Computed formation energy and volume per atom for crystals of space group R3m that contain tungsten

Calculated values of formation energy and volume per atom for 16 crystals of space group R3m that contain tungsten are collected in the table. All calculations used PBE and were run in VASP 6.6.1.

```
crystal,formation energy (eV/atom),volume per atom (Å³)
Ti2Fe9W,-0.01,12.38
TiWN,-0.69,12.26
Ti2TaCo8W,-0.19,12.25
TiWCN,-0.69,10.18
V2Co9W,-0.14,11.08
Ta3VWC5,-0.43,10.67
TiWMoC2,-0.25,11.75
NbWC,-0.21,13.39
TaWC,-0.25,13.26
TaNb2WGe4,0.19,17.96
HfWMoC2,-0.23,12.75
Mn12Re12W5,0.08,13.88
VWN,-0.46,11.45
TaNb2WSi4,0.01,16.79
TaNb2WC4,-0.42,11.05
Ta3V8W,-0.11,14.91
```

The volume per atom ranges from 10.18 Å³ for TiWCN to 17.96 Å³ for TaNb2WGe4. Ordered by volume per atom, the crystals fall roughly into the same order of formation energy. One departure from this trend concerns TaWC and V2Co9W. Although the volume per atom of TaWC is larger (13.26 Å³ versus 11.08 Å³), its formation energy is lower (-0.25 eV/atom versus -0.14 eV/atom). The same irregularity appears for TiWN relative to TaNb2WC4: a larger volume per atom of 12.26 Å³, compared with 11.05 Å³, goes with a lower formation energy of -0.69 eV/atom, compared with -0.42 eV/atom.

These calculations say nothing about whether each crystal can be made. Some of them exist only on paper.